# Summary of computed work function, mean nearest-neighbour distance, surface energy and density of states near the Fermi level for films that contain titanium

The table lists the work function, mean nearest-neighbour distance, surface energy and density of states near the Fermi level of 16 films that contain titanium, calculated with PBE in VASP 6.6.1.

| crystal | crystal structure | film | work function (eV) | mean nearest-neighbour distance (Å) | surface energy (J/m²) | DOS within 0.2 eV of the Fermi level (states/eV per atom) |
|---|---|---|---|---|---|---|
| TiSi(010) | Cmmm | 8.4 Å | 3.60 | 2.63 | 1.165 | 0.87 |
| TiPdSi2(100) | Pmn2_1 | 3.9 Å | 4.46 | 2.48 | 1.229 | 0.81 |
| TiGe2(100) | Fddd | 3.8 Å | 4.08 | 2.54 | 1.358 | 0.69 |
| Ti2CN(110) | P4/mmm | 6.4 Å | 3.50 | 2.09 | 1.406 | 0.32 |
| HfTiCN(110) | P4/mmm | 6.7 Å | 3.06 | 2.17 | 1.509 | 0.31 |
| ZrTiCoSi2(100) | I-4m2 | 3.8 Å | 3.68 | 2.44 | 1.655 | 0.92 |
| TiSiGe(001) | C2/c | 10.9 Å | 3.92 | 2.57 | 1.661 | 0.69 |
| TiAl3(100) | I4/mmm | 7.7 Å | 4.34 | 2.72 | 1.809 | 0.76 |
| TiVSi4(010) | Amm2 | 5.2 Å | 4.50 | 2.48 | 1.889 | 0.75 |
| TiCu(100) | P4/nmm | 6.2 Å | 3.59 | 2.56 | 2.008 | 1.11 |
| TiW(010) | Cmmm | 6.8 Å | 4.66 | 2.70 | 2.462 | 1.63 |
| Ti6CN5(100) | C2/m | 13.6 Å | 3.02 | 2.08 | 2.537 | 0.41 |
| Ti4Al2CN(10-10) | P-3m1 | 10.5 Å | 3.77 | 2.24 | 2.546 | 0.74 |
| TiWN(11-20) | P3m1 | 6.0 Å | 3.55 | 2.02 | 2.635 | 0.68 |
| TiBeB(11-20) | P-6m2 | 9.8 Å | 4.28 | 2.02 | 3.294 | 0.59 |
| TiTa2C3(001) | Immm | 18.8 Å | 3.99 | 2.18 | 3.620 | 0.32 |

The density of states near the Fermi level was highest for TiW(010) (1.63 states/eV per atom) and lowest for HfTiCN(110) (0.31 states/eV per atom). When the crystals were compared pairwise, the one with the larger mean nearest-neighbour distance usually also had the higher density of states near the Fermi level. The trend was broken by TiSiGe(001) and ZrTiCoSi2(100): although the mean nearest-neighbour distance was larger for TiSiGe(001) (2.57 Å) than for ZrTiCoSi2(100) (2.44 Å), the density of states near the Fermi level of TiSiGe(001) was lower, at 0.69 states/eV per atom against 0.92 states/eV per atom. The crystals TiAl3(100) and TiW(010) had nearly the same mean nearest-neighbour distance (2.72 Å and 2.70 Å) but clearly different values of density of states near the Fermi level (0.76 states/eV per atom and 1.63 states/eV per atom). The mean density of states near the Fermi level was 0.42 states/eV per atom among the 5 crystals that contain carbon and 0.86 states/eV per atom among those that did not.